Below are 17 crystals that contain germanium with their volume per atom and elastic constant C11, all computed with SevenNet-l3i5 using SevenNet.

```
crystal        structure  volume per atom (Å³)  C11 (GPa)
MnCoRu2Ge2          P3m1                  13.2      277.0
CdGeN2              P3m1                  14.0      162.3
Ni2Pd2SiGe           P-6                  13.3      222.1
NdFeCoGe2          I-4m2                  16.8      191.6
ZnCdGe2O6             R3                  11.1      267.9
ZrSi2Ge3           I-4m2                  23.5      106.2
CdAg2Ge          Heusler                  19.5       74.3
HfGeO4             F-43m                  25.6      105.2
Sc2GeTe2Se2         R-3m                  29.8       44.5
MgAg4Ge            P-6m2                  18.4       96.1
Si11Ge3              R3m                  21.1      150.6
Hf3Ge3N8            R-3m                  11.9      332.3
NiPt2IrGe2         P-4m2                  14.9      189.2
SiGe           NiAs type                  18.2       80.8
ZnCdGeSnO6            R3                  11.9      267.7
Sc4AlGeC2          P-6m2                  17.2      173.4
GePb         zinc blende                  33.5       39.2
```

Crystals with a larger volume per atom tend to have a lower elastic constant C11. The tendency fails for ZrSi2Ge3 compared with SiGe. Its volume per atom is larger (23.5 Å³ against 18.2 Å³), but its elastic constant C11 is higher (106.2 GPa against 80.8 GPa). Likewise, HfGeO4 has a larger volume per atom than CdAg2Ge (25.6 Å³ vs. 19.5 Å³), while its elastic constant C11 is higher (105.2 GPa vs. 74.3 GPa). Of all entries, Hf3Ge3N8 reaches the highest elastic constant C11, 332.3 GPa, while GePb has the lowest elastic constant C11, 39.2 GPa.